## Table of minimum optical phonon frequency, mean nearest-neighbour distance and maximum zone-centre phonon frequency without LO shift for crystals of space group P6/mmm

The following table contains calculated minimum optical phonon frequency, mean nearest-neighbour distance and maximum zone-centre phonon frequency without LO shift for 8 crystals of space group P6/mmm. The calculations were done with r2SCAN in VASP 6.6.1.

| crystal | min. optical phonon at Γ (cm⁻¹) | mean nearest-neighbour distance (Å) | max. phonon at Γ, no LO shift (cm⁻¹) |
|---|---|---|---|
| ThNi2H2 | 118.4 | 1.899 | 1029 |
| TaB2 | 407.2 | 2.002 | 812 |
| HfTiB4 | 224.1 | 2.002 | 863 |
| LaB2 | 264.5 | 2.242 | 603 |
| Ti | 154.1 | 2.702 | 235 |
| LaGe2 | -32.0 | 2.809 | 183 |
| IrPb | -111.3 | 2.812 | 167 |
| PrHg2 | 48.6 | 3.059 | 133 |

- I obtain the highest maximum zone-centre phonon frequency without LO shift for ThNi2H2, with 1029 cm⁻¹, and the lowest for PrHg2, with 133 cm⁻¹.
- Looking at the maximum zone-centre phonon frequencies without LO shift and mean nearest-neighbour distances together, a higher maximum zone-centre phonon frequency without LO shift is mostly accompanied by a smaller mean nearest-neighbour distance.
- Separating the 3 crystals that contain boron from the rest gives mean maximum zone-centre phonon frequencies without LO shift of 759 cm⁻¹ and 349 cm⁻¹, respectively.

Following common practice, I report imaginary phonon frequencies as negative numbers in the table. Any such value indicates that the structure is not stable in this form.